### Computed ionisation energy, electron affinity and band gap of films that contain vanadium

Recorded below are the ionisation energy, electron affinity and band gap of 9 films that contain vanadium. Every value was calculated with PBE using Quantum ESPRESSO.

```
crystal       crystal structure    film  ionisation energy (eV)  electron affinity (eV)  band gap (eV)
VGaC2(10-10)             P6_3mc  14.3 Å                     3.9                     3.7            0.2
VTlC2(11-20)                R3m   3.5 Å                     4.1                     3.8            0.3
LaVO4(100)             I4_1/amd  11.3 Å                     7.0                     4.1            2.9
YVO4(001)                I4_1/a   5.7 Å                     7.3                     4.2            3.1
CaV2O6(010)                C2/m   5.5 Å                     7.5                     4.7            2.8
V2Cd2O7(110)               C2/m   5.5 Å                     7.2                     4.7            2.5
VNiSi(110)         half-Heusler   7.8 Å                     4.8                     4.8            0.0
V2Mn2O7(110)               C2/m  10.2 Å                     5.6                     4.8            0.8
VAlO4(100)                I-4m2   7.4 Å                     8.0                     6.6            1.3
```

The ionisation energy and the band gap broadly go together: crystals whose ionisation energy is higher mostly have a larger band gap. VAlO4(100) and LaVO4(100) do not fit the pattern. With 8.0 eV, VAlO4(100) has a higher ionisation energy than LaVO4(100) with 7.0 eV, yet the band gap of VAlO4(100) (1.3 eV) is smaller than that of LaVO4(100) (2.9 eV). For the 6 crystals that contain oxygen, the mean ionisation energy comes to 7.1 eV. The remaining crystals average 4.3 eV.